This page collects calculated volume per atom and effective hole mass for 8 crystals that contain tin. The calculations used r2SCAN+D3(BJ) in GPAW.

\begin{tabular}{lrrr}
\hline
crystal & structure & volume per atom (Å³) & hole mass (mₑ) \\
\hline
SnF4 & I4/mmm & 12.8 & 3.04 \\
MgSn3O4 & I4mm & 16.7 & 1.45 \\
HfSnS4 & P-3m1 & 22.6 & 0.89 \\
Hf2SnS6 & C2/m & 22.7 & 0.93 \\
HfSnSe2S2 & P-3m1 & 23.9 & 0.29 \\
K2SnI4BrCl & I4mm & 37.6 & 0.82 \\
SnPbI6 & R3 & 42.3 & 1.05 \\
CsSnI2Br & P4/mmm & 44.7 & 0.04 \\
\hline
\end{tabular}

The effective hole mass and the volume per atom tend to move in opposite directions. SnPbI6 and HfSnS4 go against this tendency. SnPbI6 has the larger effective hole mass (1.05 mₑ against 0.89 mₑ), but its volume per atom is larger (42.3 Å³ against 22.6 Å³). The effective hole mass ranges from 0.04 mₑ for CsSnI2Br to 3.04 mₑ for SnF4.